### Results for crystals of space group P4/mmm that contain molybdenum: basal-plane Drude plasma energy and formation energy

Below are the basal-plane Drude plasma energy and formation energy of 10 crystals of space group P4/mmm that contain molybdenum, all calculated with r2SCAN using the unnamed plane-wave code.

```
crystal,basal-plane Drude plasma energy (eV),formation energy (eV/atom)
Al2PtMo,4.76,-0.61
Ti2RuMo,6.84,-0.45
NbMoSi4,4.24,-0.44
TiMoSi4,4.90,-0.41
AlRu3Mo2,7.38,-0.21
TiMo3,7.39,-0.11
NbMo2,7.74,-0.11
Ti3Cu2Mo,4.55,-0.09
PtWMo2,7.38,-0.05
InMo3,3.99,0.24
```

In this table, the basal-plane Drude plasma energy and the formation energy show no clear relation. In this set, NbMo2 has the highest basal-plane Drude plasma energy and InMo3 the lowest basal-plane Drude plasma energy, with values of 7.74 eV and 3.99 eV.